Calculations with PBE in CP2K gave the effective hole mass, effective electron mass and band gap of 11 crystals that contain germanium, which are listed here. The geometries used here had been relaxed with r2SCAN. Unlike the other columns, the mean atomic mass follows directly from the formula.

\begin{tabular}{lrrrrr}
\hline
crystal & structure & hole mass (mₑ) & electron mass (mₑ) & mean atomic mass (u) & band gap (eV) \\
\hline
Si3GeO8 & C2 & 2.24 & 0.647 & 24 & 5.0 \\
Sc2HfGeO7 & Cm & 3.22 & 1.728 & 41 & 4.4 \\
ZrSi2GeO8 & P3m1 & 1.80 & 0.665 & 29 & 4.1 \\
Si2GeO6 & C2/c & 2.24 & 0.516 & 25 & 3.6 \\
ZrSiGe2O6 & Amm2 & 0.89 & 0.483 & 36 & 2.7 \\
ZrHfGe2O6 & Amm2 & 0.82 & 0.572 & 51 & 2.5 \\
ZrSi2Ge4SnO16 & Cm & 1.54 & 0.315 & 34 & 2.0 \\
HfSiGe2Sn4O16 & Fmmm & 1.97 & 0.231 & 45 & 1.3 \\
ZrGeO4 & Pmmn & 1.79 & 0.279 & 38 & 1.1 \\
Ge4SnTe4Se & Cm & 0.23 & 0.255 & 100 & 0.5 \\
Ge2SnTe2Se & P3m1 & 0.22 & 0.290 & 100 & 0.4 \\
\hline
\end{tabular}

- The band gap and the effective electron mass generally rise together across the table.
- The tendency does not hold for HfSiGe2Sn4O16 and Ge2SnTe2Se. The band gap of HfSiGe2Sn4O16 is larger, 1.3 eV against 0.4 eV, but its effective electron mass, 0.231 mₑ, is smaller than that of Ge2SnTe2Se, 0.290 mₑ.
- Si3GeO8 shows the largest band gap, 5.0 eV, while Ge2SnTe2Se shows the smallest band gap, 0.4 eV.
- For the 4 crystals that contain tin, the mean band gap is 1.1 eV. For the remaining crystals it is 3.3 eV.